## Maximum atomic spin moment and maximum gap near the Fermi level for point defects in crystals that contain hafnium

The following maximum atomic spin moment and maximum gap near the Fermi level of 12 point defects in crystals that contain hafnium come from calculations I ran in VASP 6.6.1 with r2SCAN. The geometries come from a prior relaxation with PBEsol.

| crystal | crystal structure | defect | max. spin moment of an atom (μB) | max. gap near the Fermi level (eV) |
|---|---|---|---|---|
| ZrHf3O8 | Pmm2 | Y-doped, cell of 24 atoms | 0.082 | 4.917 |
| HfO2 | P2_1/c | 12.5% Y | 0.144 | 4.463 |
| HfSiO4 | I4_1/amd | K-doped, cell of 48 atoms | 0.167 | 5.483 |
| LaYHf2O7 | Imma | Hf-on-La antisite, cell of 44 atoms | 0.210 | 3.078 |
| ZrHfTiGeO8 | I-4 | F interstitial, cell of 25 atoms | 0.234 | 3.022 |
| HfZn2GeO6 | R3 | Hf vacancy, cell of 39 atoms | 0.378 | 3.433 |
| ZrHfO4 | P2_1/m | 12.5% N | 0.481 | 2.340 |
| Li8HfO6 | R-3 | 16.7% N | 0.546 | 3.537 |
| Zr3HfO8 | P-4m2 | 12.5% N | 0.561 | 0.927 |
| Hf2SiGeO8 | I-4m2 | 12.5% N | 0.572 | 2.939 |
| HfSiGe2O8 | Cmmm | Ge vacancy, cell of 23 atoms | 0.599 | 2.496 |
| HfGeO4 | Cmmm | Hf vacancy, cell of 23 atoms | 0.692 | 1.772 |

The maximum atomic spin moment is largest for the Hf vacancy in HfGeO4 and smallest for Y-doped ZrHf3O8. Crystals with a larger maximum atomic spin moment mostly have a smaller maximum gap near the Fermi level. Li8HfO6 with 16.7% N goes against this. Its maximum atomic spin moment is larger than that of the F interstitial in ZrHfTiGeO8 (0.546 μB against 0.234 μB), yet its maximum gap near the Fermi level is larger (3.537 eV against 3.022 eV). With maximum atomic spin moment values of 0.561 μB and 0.572 μB, Zr3HfO8 with 12.5% N and Hf2SiGeO8 with 12.5% N are almost equal in this respect, yet their maximum gap near the Fermi level differs clearly: 0.927 eV against 2.939 eV.